## Gap between filled and empty levels and maximum atomic spin moment in point defects in crystals that contain sulfur

We calculated the gap between filled and empty levels and maximum atomic spin moment of 6 point defects in crystals that contain sulfur. The method was HSE06+D3(BJ). The program was VASP 6.6.1. The results are collected in the table below. Keep in mind how the structures were prepared. They were relaxed earlier with r2SCAN+D3(BJ).

```
crystal   crystal structure                      defect  gap between filled and empty levels (eV)  max. spin moment of an atom (μB)
SnS2              CdI2 type  Be-doped, cell of 27 atoms                                      0.00                               0.2
Sb2S3                  Pnma  Bi-doped, cell of 40 atoms                                      0.56                               0.3
ZrHf4S10               C2/m                       5% As                                      0.00                               0.3
MoS2                    R3m  Bi-doped, cell of 36 atoms                                      0.17                               0.3
WS2                P6_3/mmc  Ru-doped, cell of 24 atoms                                      0.24                               0.8
SiS2              CdI2 type  Fe-doped, cell of 27 atoms                                      1.43                               2.4
```

A pattern appears when we sort by maximum atomic spin moment. As the maximum atomic spin moment becomes larger, the gap between filled and empty levels mostly becomes larger. Some crystals may break the pattern. Take Ru-doped WS2 and Bi-doped Sb2S3 as a counterexample. Their maximum atomic spin moment values are 0.8 μB and 0.3 μB. Their gap between filled and empty levels values are 0.24 eV and 0.56 eV. So Ru-doped WS2 has the larger maximum atomic spin moment, but its gap between filled and empty levels is smaller.